Below we give the band gaps for 12 crystals that contain boron, as calculated with HSE06@PBE in GPAW 26.7.0. All calculations use structures that we first relax with PBE. The mean atomic mass column reflects the composition only and is not a result of the calculations.

```
crystal          band gap (eV)  mean atomic mass (u)
Ga2BP3 (Pm)                1.5                 40.53
B3Sb2As (P3m1)             1.1                 58.48
B3SbP2 (P3m1)              0.9                 36.02
InBN2 (Cm)                 1.9                 38.41
Al5BP6 (Cm)                1.8                 27.63
BPO4 (I-4)                 9.3                 17.63
Al2GaBN4 (Fmm2)            4.1                 23.82
Al2GaBP4 (Pm)              1.6                 32.30
KBS2 (R3m)                 1.2                 28.51
Al7BN8 (P3m1)              5.2                 19.48
AlB5P6 (Cm)                1.7                 22.24
B3SbAs2 (Imm2)             1.4                 50.67
```

A higher mean atomic mass mostly goes with a smaller band gap in this set. Compared with KBS2, InBN2 has a higher mean atomic mass (38.41 u against 28.51 u), yet a larger band gap (1.9 eV against 1.2 eV), contrary to the trend. The table spans band gap values between 0.9 eV, for B3SbP2, and 9.3 eV, for BPO4.